Take 16 films with (11-20) faces. Their ionisation energy, minimum direct gap and electron affinity, as listed below, were obtained from LDA calculations in GPAW. Before these calculations, the crystal structures had been relaxed. The method for that was PBEsol.

| crystal | crystal structure | film | ionisation energy (eV) | minimum direct gap (eV) | electron affinity (eV) |
|---|---|---|---|---|---|
| GeSn(11-20) | P3m1 | 4.3 Å, H-capped | 4.940 | 1.755 | 3.47 |
| KNaZn2P2(11-20) | – | 8 Å, Na at the surface | 4.866 | 1.362 | 3.51 |
| Zn3SeS2(11-20) | P3m1 | 3.9 Å | 6.186 | 2.589 | 3.60 |
| ZnS(11-20) | wurtzite | 7.6 Å | 6.405 | 2.603 | 3.80 |
| HgCdSe2(11-20) | P3m1 | 4.3 Å | 5.792 | 1.837 | 3.95 |
| Zn2SeS(11-20) | R3m | 5.8 Å | 6.029 | 2.071 | 3.96 |
| GaIn2Sb3(11-20) | P3m1 | 9.0 Å | 4.644 | 0.837 | 3.98 |
| B4PN3(11-20) | P3m1 | 6.7 Å | 4.826 | 1.068 | 3.98 |
| Al2GaAs2P(11-20) | P3m1 | 4.0 Å | 5.809 | 1.957 | 3.98 |
| MgZnSe2(11-20) | P3m1 | 8.2 Å | 6.297 | 2.308 | 3.99 |
| TiSiC2(11-20) | P3m1 | 4.9 Å | 4.516 | 0.498 | 4.14 |
| AlGaAsN(11-20) | R3m | 7.0 Å | 5.073 | 0.811 | 4.28 |
| GaCuS2(11-20) | P3m1 | 7.5 Å | 5.466 | 0.991 | 4.48 |
| In3SbP2(11-20) | P3m1 | 6.5 Å | 5.122 | 0.513 | 4.69 |
| GaInP2(11-20) | P3m1 | 6.0 Å | 5.722 | 1.298 | 4.73 |
| Ga3AsP2(11-20) | P3m1 | 5.8 Å | 5.463 | 0.537 | 5.21 |

In the table, Ga3AsP2(11-20) has the largest electron affinity. That value is 5.21 eV. At the other end sits GeSn(11-20), with 3.47 eV. The minimum direct gap and the electron affinity tend to go opposite ways. A larger minimum direct gap usually comes with a smaller electron affinity. There can be exceptions. MgZnSe2(11-20) and KNaZn2P2(11-20) break the pattern. The minimum direct gap of MgZnSe2(11-20) is larger: 2.308 eV against 1.362 eV. But its electron affinity is larger: 3.99 eV against 3.51 eV. One more exception involves GaInP2(11-20) and TiSiC2(11-20). On minimum direct gap, GaInP2(11-20) is ahead with the larger value: 1.298 eV against 0.498 eV. On electron affinity, though, GaInP2(11-20) comes out larger: 4.73 eV against 4.14 eV. Group the crystals. The 6 that contain gallium have a mean electron affinity of 4.44 eV. The remaining ones have a mean of 3.91 eV.